Crystals of space group R3c and their lattice parameter a and minimum direct gap

The lattice parameter a and minimum direct gap of 6 crystals of space group R3c were computed with AM05 in SIESTA 5.4.2. The table collects the results. The mean atomic mass follows directly from the formula and was not calculated.

| crystal | a (Å) | minimum direct gap (eV) | mean atomic mass (u) |
|---|---|---|---|
| ZrCdO3 | 5.5746 | 2.583 | 50.3 |
| GaInO3 | 5.3064 | 1.555 | 46.5 |
| LuGaO3 | 5.3613 | 3.376 | 58.5 |
| AlGaO3 | 4.9211 | 3.797 | 28.9 |
| ScGaO3 | 5.1959 | 3.786 | 32.5 |
| LiTaO3 | 5.1750 | 3.679 | 47.2 |

ZrCdO3 has the largest lattice parameter a, at 5.5746 Å, and AlGaO3 the smallest, at 4.9211 Å. In general, a higher mean atomic mass goes with a larger lattice parameter a, with some exceptions. For LuGaO3 and ZrCdO3 the order is not as expected. LuGaO3 has a higher mean atomic mass (58.5 u against 50.3 u) and a smaller lattice parameter a (5.3613 Å against 5.5746 Å).